### Crystals that contain ruthenium: calculated mean nearest-neighbour distance, maximum atomic spin moment and density

The following table gives the mean nearest-neighbour distance, maximum atomic spin moment and density for 10 crystals that contain ruthenium. These values come from LAK calculations carried out in VASP. The mean atomic mass follows from the formula alone and does not depend on the calculations.

| crystal | mean nearest-neighbour distance (Å) | max. spin moment of an atom (μB) | mean atomic mass (u) | density (g/cm³) |
|---|---|---|---|---|
| La2AlRuO6 (Fm-3m) | 2.0694 | 0.73 | 50.2 | 6.96 |
| Ba2TaRuO6 (P4/mmm) | 2.1724 | 0.74 | 65.3 | 7.79 |
| Ni2Ru2SiGe (P4mm) | 2.3921 | 1.39 | 70.0 | 8.77 |
| SrCaRu2O6 (Fm-3m) | 2.1462 | 1.43 | 42.6 | 5.68 |
| BaSrRu2O6 (P4/mmm) | 2.1714 | 1.44 | 52.3 | 6.66 |
| BaRuO3 (cubic perovskite) | 2.2128 | 1.96 | 57.3 | 6.97 |
| Ba2LaRuO6 (P-1) | 2.1820 | 2.11 | 61.1 | 6.27 |
| Sr2RuBiO6 (Fm-3m) | 2.1958 | 2.30 | 58.1 | 6.41 |
| Fe2RuSn (F-43m) | 2.6999 | 3.13 | 82.9 | 9.08 |
| NdRuO3 (cubic perovskite) | 2.1642 | 3.18 | 58.7 | 7.63 |

The mean nearest-neighbour distance mostly increases together with the mean atomic mass. The trend does not hold for Ba2TaRuO6 and BaRuO3. Although the mean atomic mass of Ba2TaRuO6 is higher (65.3 u compared with 57.3 u), its mean nearest-neighbour distance is smaller, at 2.1724 Å against 2.2128 Å. Values of the mean nearest-neighbour distance lie between 2.0694 Å, for La2AlRuO6, and 2.6999 Å, for Fe2RuSn.